# Calculated band gap, density and volume per atom of crystals of space group C2/m

We calculate the band gap, density and volume per atom of 9 crystals of space group C2/m. We use PBE+D4 and run the calculations in CP2K. The table below shows the results. The mean atomic mass is not a calculated result. It follows from the formula alone.

| crystal | band gap (eV) | density (g/cm³) | mean atomic mass (u) | volume per atom (Å³) |
|---|---|---|---|---|
| As2Se3 | 0.5 | 5.6 | 77.4 | 23.069 |
| K4LiAlF8 | 5.8 | 2.7 | 24.4 | 15.033 |
| Sb2S3 | 0.5 | 4.7 | 67.9 | 23.781 |
| InCuTe2 | 0.0 | 7.3 | 108.4 | 24.519 |
| As2S3 | 0.8 | 4.0 | 49.2 | 20.343 |
| Li2CO3 | 4.5 | 2.3 | 12.3 | 9.058 |
| NaLi2Bi3S6 | 1.4 | 5.4 | 71.3 | 21.949 |
| BaBiO3 | 0.0 | 7.6 | 78.9 | 17.185 |
| AlAg | 0.0 | 6.8 | 67.4 | 16.345 |

Group the crystals. Those that contain lithium (3 of them) average 3.9 eV in band gap. The remaining ones average 0.3 eV. Crystals with a higher density mostly have a smaller band gap. An exception is K4LiAlF8 against Li2CO3. Its density is higher (2.7 g/cm³ against 2.3 g/cm³), yet its band gap is larger (5.8 eV against 4.5 eV).

As a rule, PBE+D4 underestimates band gaps compared with measurement.